Calculations with LDA in CP2K give the effective electron mass, effective hole mass and band gap of the 12 crystals that contain gallium collected in the table. The geometries were not relaxed with the method used here but beforehand with PBE. Unlike the other columns, the mean atomic mass was not calculated but taken from the formula.

```
crystal      structure  electron mass (mₑ)  hole mass (mₑ)  band gap (eV)  mean atomic mass (u)
Ga2Se3              Cc               0.117             0.3            0.8                 75.27
LaGaO3            R-3c               0.474             1.4            3.1                 51.33
AlGa2In3N6          Cm               0.082             0.3            0.6                 49.58
Ga6AsN5           P31m               0.101             0.3            0.7                 46.94
Al2Ga3In3N8         Cm               0.117             0.4            0.8                 44.98
Ga6BiPO14          R3m               0.516             3.9            0.8                 40.10
ScGa2InO6        P-3m1               0.277             2.1            1.8                 39.52
AlGa7N8             Cm               0.178             0.4            1.9                 39.19
ScGa2N3         P6_3mc               0.207             0.6            2.0                 37.74
VGaC2             P3m1               8.067             0.7            0.4                 36.17
AlGa3O6             R3               0.256             1.5            2.8                 33.21
Al5Ga2InN8       P-42m               0.247             0.6            2.4                 31.33
```

As a rule, though not always, the crystals whose effective hole mass is larger are also those whose effective electron mass is larger. An exception is ScGa2InO6: its effective hole mass is larger than that of VGaC2 (2.1 mₑ against 0.7 mₑ), yet its effective electron mass is smaller (0.277 mₑ against 8.067 mₑ). No crystal in the table exceeds VGaC2 in effective electron mass, which reaches 8.067 mₑ there, and none falls below AlGa2In3N6, at 0.082 mₑ.